We calculated the maximum gap near the Fermi level and distance to the site's neighbours of 6 point defects in crystals that contain tantalum with LDA, using VASP. The results are listed below.

| crystal | crystal structure | defect | max. gap near the Fermi level (eV) | mean distance to neighbours (Å) |
|---|---|---|---|---|
| Rb3TaO8 | I-42m | N-doped, cell of 24 atoms | 1.8 | 1.368 |
| Li2TaNbO6 | R3 | Mo-doped, cell of 40 atoms | 2.5 | 1.934 |
| Ta2O5 | Cmmm | W-doped, cell of 28 atoms | 1.8 | 1.936 |
| Li7TaO6 | R3 | 14.3% Ni | 0.9 | 2.086 |
| LaYTa2O8 | P2 | Sn-doped, cell of 24 atoms | 4.0 | 2.089 |
| TaNbO5 | Pm | Br-doped, cell of 28 atoms | 1.7 | 2.572 |

The distance to the site's neighbours is largest for Br-doped TaNbO5, at 2.572 Å, and smallest for N-doped Rb3TaO8, at 1.368 Å. Knowing the maximum gap near the Fermi level of a crystal in this table tells little about its distance to the site's neighbours.